**Computed values for crystals that contain lead: formation energy and maximum zone-centre phonon frequency without LO shift**

For 7 crystals that contain lead I ran MACE-MPA-0 calculations in MACE 0.3.16. The table shows the resulting formation energy and maximum zone-centre phonon frequency without LO shift. The mean atomic mass column comes straight from the chemical formula, not from the calculations.

| crystal | structure | formation energy (eV/atom) | mean atomic mass (u) | max. phonon at Γ, no LO shift (cm⁻¹) |
|---|---|---|---|---|
| Rb2PbO3 | Cmcm | -1.34 | 71 | 561.8 |
| Na2TiPbO4 | I-4m2 | -1.97 | 46 | 554.6 |
| PbBiSbO6 | P312 | -1.34 | 70 | 587.9 |
| Ba2TiPbO6 | Fm-3m | -2.52 | 63 | 690.7 |
| CdPb2S3 | P-3m1 | -0.52 | 104 | 262.4 |
| Si3GePb2 | F222 | 0.41 | 95 | 337.6 |
| Mg4PbSb2P2 | P4/mmm | -0.24 | 68 | 380.5 |

The maximum zone-centre phonon frequency without LO shift ranges from 262.4 cm⁻¹ for CdPb2S3 up to 690.7 cm⁻¹ for Ba2TiPbO6. I see a tendency for a higher formation energy to come with a lower maximum zone-centre phonon frequency without LO shift, with a few entries that don't follow it.

It doesn't hold for every pair. For PbBiSbO6 I get a formation energy of -1.34 eV/atom and a maximum zone-centre phonon frequency without LO shift of 587.9 cm⁻¹, for Na2TiPbO4 a formation energy of -1.97 eV/atom and a maximum zone-centre phonon frequency without LO shift of 554.6 cm⁻¹, so PbBiSbO6 has the higher formation energy but its maximum zone-centre phonon frequency without LO shift is higher. Averaged over the 4 crystals that contain oxygen, the maximum zone-centre phonon frequency without LO shift is 598.8 cm⁻¹. For the rest it is 326.8 cm⁻¹.